Crystals of space group C2/m that contain oxygen: band gaps

The table listed the band gaps of 10 crystals of space group C2/m that contain oxygen, calculated with PBE in VASP. Structural relaxation had been carried out earlier with a different method, PBEsol. The mean atomic mass listed for each crystal followed from its formula and was not computed.

| crystal | band gap (eV) | mean atomic mass (u) |
|---|---|---|
| NaMnO2 | 1.35 | 27.48 |
| Sr2MgB2O6 | 4.81 | 28.83 |
| MnCuO2 | 0.00 | 37.62 |
| Nb2O5 | 2.16 | 37.97 |
| BaCa3O4 | 2.95 | 40.20 |
| HfSiO4 | 4.89 | 45.10 |
| Sr2MnTeO6 | 0.00 | 45.38 |
| Sr2HfRuO6 | 0.00 | 55.08 |
| ZrHfO4 | 4.17 | 55.62 |
| TaNO | 2.26 | 70.32 |

No clear relation between the mean atomic mass and the band gap appeared in this table. Although the mean atomic mass of HfSiO4 (45.10 u) was close to that of Sr2MnTeO6 (45.38 u), the band gap differed markedly between them, 4.89 eV against 0.00 eV.